## Calculated elastic constant C33, elastic constant C11, mean nearest-neighbour distance and bulk modulus for crystals that contain arsenic

The table below gives the elastic constant C33, elastic constant C11, mean nearest-neighbour distance and bulk modulus of 14 crystals that contain arsenic, calculated with MACE-MPA-0 in MACE. Keep in mind that such calculations say nothing about whether every one of these crystals can actually be made, and some are known only on paper.

| crystal | structure | C33 (GPa) | C11 (GPa) | mean nearest-neighbour distance (Å) | bulk modulus (GPa) |
|---|---|---|---|---|---|
| Ti2InFe4As | R-3m | 268 | 260 | 2.4405 | 154.74 |
| MnCoAs | P-62m | 199 | 229 | 2.4028 | 139.68 |
| Al5B2As5P2 | R3m | 168 | 130 | 2.2965 | 84.55 |
| EuPdRuAs2 | P4/nmm | 144 | 146 | 2.6732 | 106.01 |
| LaFe2As2 | I4/mmm | 128 | 204 | 2.4954 | 122.34 |
| Ga4InAs5 | R3m | 115 | 101 | 2.5010 | 57.57 |
| Sr3BAsO3 | P6_3/mmc | 96 | 131 | 2.0648 | 58.35 |
| GaIn2AsP2 | I-4m2 | 95 | 107 | 2.5216 | 63.91 |
| LaLuBiAs | R3m | 93 | 101 | 3.0171 | 60.51 |
| In4SbAsP2 | R3m | 90 | 87 | 2.6273 | 53.33 |
| Mn4Bi3As | P-6m2 | 76 | 90 | 2.7378 | 59.86 |
| In3As2P | I-4m2 | 76 | 95 | 2.6382 | 58.00 |
| Mg2AsBr | R-3m | 73 | 84 | 2.7626 | 42.23 |
| In4SbAsP2 | I-42m | 70 | 73 | 2.6476 | 54.48 |

Of all the crystals listed, Ti2InFe4As has the highest elastic constant C33 (268 GPa) and In4SbAsP2 (I-42m) the lowest (70 GPa). As a rule, the crystals with a higher elastic constant C11 also have a higher elastic constant C33, though the rule is not strict. The tendency does not hold everywhere. Take LaFe2As2 and Al5B2As5P2: LaFe2As2 has the higher elastic constant C11, 204 GPa against 130 GPa, but its elastic constant C33 of 128 GPa is lower than the 168 GPa of Al5B2As5P2.